### Calculated density and volume per atom of crystals of space group Pnma

This table collects the density and volume per atom of 19 crystals of space group Pnma. Each value was calculated in MACE with MACE-MPA-0.

| crystal | density (g/cm³) | volume per atom (Å³) |
|---|---|---|
| Ba2CdTe3 | 5.5 | 38.84 |
| SrInSn | 5.7 | 31.28 |
| Mg2Hg | 6.4 | 21.59 |
| CaOsS3 | 5.8 | 18.55 |
| BaCeO3 | 6.2 | 17.50 |
| LaYO3 | 5.9 | 15.52 |
| CuBiO2 | 8.4 | 15.03 |
| Nb2C | 7.8 | 14.00 |
| ZnIn2O4 | 6.3 | 13.57 |
| W3C | 17.8 | 13.15 |
| LaGaO3 | 7.0 | 12.19 |
| Co2Ge | 9.1 | 11.57 |
| MgHfO3 | 7.2 | 11.49 |
| VO2 | 4.0 | 11.42 |
| Mo3C2 | 9.3 | 11.14 |
| LiTaO3 | 7.2 | 10.91 |
| GaHO2 | 5.0 | 8.53 |
| NiB | 7.3 | 7.94 |
| AlHO2 | 3.3 | 7.61 |

The highest density in the table belongs to W3C (17.8 g/cm³), the lowest to AlHO2 (3.3 g/cm³). The volume per atom and the density show no clear relation in this table.

A crystal's density follows from two quantities: the mean atomic mass and the volume per atom. Dividing the first, in u, by the second, in Å³, and multiplying by 1.6605 yields g/cm³. Splitting the table by whether the crystals contain carbon gives a mean density of 11.6 g/cm³ for those 3 and 6.3 g/cm³ for the rest.